**Calculated density and volume per atom of crystals of space group R-3 that contain oxygen**

Calculations with SevenNet-l3i5 in SevenNet provide the density and volume per atom of the 12 crystals of space group R-3 that contain oxygen gathered in the table below. Unlike the other columns, the mean atomic mass requires no calculation of this kind, since it is fixed by the formula alone.

| crystal | density (g/cm³) | volume per atom (Å³) | mean atomic mass (u) |
|---|---|---|---|
| AlFeBi2O6 | 8.3 | 11.89 | 59.68 |
| HfNiO3 | 8.3 | 11.45 | 57.04 |
| Ba2TaBiO6 | 7.8 | 16.24 | 76.06 |
| La2LuAlO6 | 7.4 | 12.92 | 57.58 |
| La2AlBiO6 | 7.2 | 14.11 | 60.98 |
| La2CrNiO6 | 6.7 | 12.05 | 48.45 |
| WSeO6 | 6.5 | 11.40 | 44.85 |
| NiSnO3 | 6.5 | 11.57 | 45.08 |
| Sr2ScTaO6 | 6.1 | 13.48 | 49.71 |
| Sr2LaRuO6 | 5.6 | 15.17 | 51.12 |
| MgGeO3 | 4.8 | 10.09 | 28.99 |
| Li8HfO6 | 4.0 | 9.08 | 22.00 |

- Of the crystals listed, Ba2TaBiO6 has the largest volume per atom, 16.24 Å³, and Li8HfO6 the smallest, at 9.08 Å³.
- Comparing the volume per atom with the mean atomic mass, one finds that the two mostly rise together, a larger volume per atom going with a higher mean atomic mass in most of the table.
- A departure from this tendency is seen for La2CrNiO6 and HfNiO3. Of the two, La2CrNiO6 has the larger volume per atom, 12.05 Å³ compared with 11.45 Å³, whereas its mean atomic mass, 48.45 u, is lower than the 57.04 u of HfNiO3.
- The tendency is broken as well by Sr2ScTaO6 and AlFeBi2O6. Of the two, Sr2ScTaO6 has the larger volume per atom (13.48 Å³ against 11.89 Å³), whereas its mean atomic mass is lower: 49.71 u for Sr2ScTaO6 and 59.68 u for AlFeBi2O6.

Whether all of these crystals can be made is not something these calculations can tell, and several of them are known only on paper.